**Fermi velocity and density of states near the Fermi level, crystals of three elements**

This table gives 10 crystals of three elements with their Fermi velocity and density of states near the Fermi level, calculated in VASP with BLYP. The input structures are PBE relaxed structures. The mean atomic mass is fixed by the formula and is not a result of the runs.

| crystal | mean Fermi velocity (×10⁵ m/s) | mean atomic mass (u) | DOS within 0.2 eV of the Fermi level (states/eV per atom) |
|---|---|---|---|
| InAuTe2 (R3m) | 3.936 | 141.7 | 0.248 |
| CuHg2Ru (P4/mmm) | 3.865 | 141.4 | 0.758 |
| CoCuHg2 (P4/mmm) | 2.944 | 130.9 | 1.004 |
| NiCuHg2 (P4/mmm) | 6.581 | 130.9 | 0.504 |
| MnPtSb (half-Heusler) | 7.186 | 123.9 | 0.283 |
| TiWSi2 (P-6m2) | 4.243 | 72.0 | 0.452 |
| Ni2SeS (P-6m2) | 3.593 | 57.1 | 0.656 |
| ZrMoN2 (P-6m2) | 2.412 | 53.8 | 0.538 |
| Ti2SiGe (P2/m) | 3.290 | 49.1 | 0.591 |
| ZrAlN2 (P-3m1) | 6.742 | 36.6 | 0.254 |

Of all entries, MnPtSb has the highest Fermi velocity, 7.186 ×10⁵ m/s, and ZrMoN2 the lowest Fermi velocity, 2.412 ×10⁵ m/s. Fermi velocity tends to be lower where density of states near the Fermi level is higher. CuHg2Ru and ZrMoN2 go against this: CuHg2Ru has the higher density of states near the Fermi level (0.758 states/eV per atom against 0.538 states/eV per atom) but the higher Fermi velocity (3.865 ×10⁵ m/s against 2.412 ×10⁵ m/s).